### Worked example: Debye temperature and bulk modulus of crystals that contain tellurium

The Debye temperature and bulk modulus of 13 crystals that contain tellurium were calculated with PBE. The program was VASP. The results are in the table.

| crystal | elastic Debye temperature (K) | bulk modulus (GPa) |
|---|---|---|
| Te5Se (P2) | 150.32 | 19.2 |
| CaTe2 (Pa-3) | 150.59 | 28.9 |
| KNa3Te2 (P-4m2) | 161.19 | 17.0 |
| ZnHg2Te2S (Cm) | 165.76 | 41.8 |
| RbKLa2Te4 (C2/m) | 166.33 | 24.3 |
| TaTe4 (P4/mcc) | 171.86 | 33.3 |
| Mg2HgTe2Se (I-4m2) | 173.70 | 37.2 |
| ZnCdTe2 (P3m1) | 179.07 | 38.1 |
| MgZn2CdTe4 (P3m1) | 185.78 | 37.7 |
| Mg3CdTe3S (Pmm2) | 200.31 | 38.0 |
| Zn4TeSeS2 (P3m1) | 278.29 | 57.4 |
| Mg3ZnTeS3 (Amm2) | 290.01 | 51.2 |
| ZrTeO (P2_13) | 291.93 | 109.5 |

ZrTeO has the highest bulk modulus in the table, 109.5 GPa. The lowest bulk modulus belongs to KNa3Te2, with 17.0 GPa. The bulk modulus and the Debye temperature mostly rise together. A crystal with a higher bulk modulus usually has a higher Debye temperature. Compare ZnHg2Te2S and Mg2HgTe2Se. The bulk modulus is higher for ZnHg2Te2S, 41.8 GPa against 37.2 GPa. Still, the Debye temperature of ZnHg2Te2S is lower, 165.76 K against 173.70 K.